**Maximum shift of a host atom and outward shift of the neighbours of fluorine vacancies in crystals that contain fluorine**

For 14 fluorine vacancies in crystals that contain fluorine, the maximum shift of a host atom and outward shift of the neighbours were calculated with PET-OMat-S. The calculations were run in UPET 0.3.1, and the results are collected in the table below.

```
crystal	crystal structure	defect	max. shift of a host atom (Å)	mean outward shift of neighbours (Å)
MnZnF4	Cmmm	F vacancy (next to 2 Mn and 1 Zn), cell of 23 atoms	0.7	-0.282
ZrNbF6	Fm-3m	F vacancy, cell of 31 atoms	0.5	-0.403
LiCoF4	P2_1/c	F vacancy (3-fold site), cell of 35 atoms	0.4	0.154
CaCuF4	I4/mcm	F vacancy, cell of 23 atoms	0.3	0.148
HfSF2	P4/mmm	F vacancy, cell of 31 atoms	0.2	0.141
NiF2	P4_2/mnm	F vacancy, cell of 23 atoms	0.2	0.175
CoNiF4	Cmmm	F vacancy (next to 1 Co and 2 Ni), cell of 23 atoms	0.2	0.170
La2SbClF2	P4mm	F vacancy, cell of 23 atoms	0.2	-0.084
LiF	rock salt	F vacancy, cell of 53 atoms	0.2	0.177
MgMnF4	Cmmm	F vacancy (next to 1 Mg and 2 Mn), cell of 23 atoms	0.1	-0.081
RhF3	R-3c	F vacancy, cell of 31 atoms	0.1	-0.075
RbF	rock salt	F vacancy, cell of 31 atoms	0.1	0.104
BaSrF4	P4/mmm	F vacancy, cell of 23 atoms	0.1	0.006
Mg3ZnF8	Cmmm	F vacancy (site 3 of 3), cell of 23 atoms	0.0	0.007
```

The outward shift of the neighbours and the maximum shift of a host atom appear to vary independently of each other within this set. The outward shift of the neighbours ranges from −0.403 Å for the F vacancy in ZrNbF6 to 0.177 Å for the F vacancy in LiF.